The entries in the table are the elastic constant C33, elastic constant C11, formation energy and Young's modulus of 14 crystals that contain tin, computed with SevenNet-l3i5 in SevenNet.

```
crystal	structure	C33 (GPa)	C11 (GPa)	formation energy (eV/atom)	Young's modulus (GPa)
SnO2	P3_221	39	22	-1.32	18.1
CsKSn2Cl6	P4/mmm	46	47	-1.45	21.7
Si2GeSn3	P3m1	87	78	0.12	56.6
GaAuPdSn	P3m1	125	87	-0.35	23.8
Si3GeSn2	P3m1	95	104	0.13	71.6
Sn3N4	P6_3/m	225	146	0.26	96.9
Rb2Sn2O5	P4/mmm	89	146	-1.46	94.8
Ni3Sn2Sb	P6/mmm	165	150	-0.19	81.4
CdSnN2	P3m1	201	154	0.34	95.1
Ni3CuSn2	P6/mmm	231	154	-0.07	96.6
Ge3Sn3N8	P-6	256	181	0.12	134.4
Fe6SiSn	R-3m	260	260	-0.16	119.2
KLaSn2O6	P4/mmm	280	268	-2.12	206.0
Ba3HfSn2O9	P4/mmm	278	276	-2.59	230.3
```

The elastic constant C11 ranges from 22 GPa for SnO2 to 276 GPa for Ba3HfSn2O9. The elastic constant C33 and the elastic constant C11 go roughly hand in hand: a higher elastic constant C33 usually comes with a higher elastic constant C11. An exception is found in GaAuPdSn and Rb2Sn2O5, where the crystal with the higher elastic constant C33, GaAuPdSn (125 GPa against 89 GPa), has the lower elastic constant C11, 87 GPa against 146 GPa.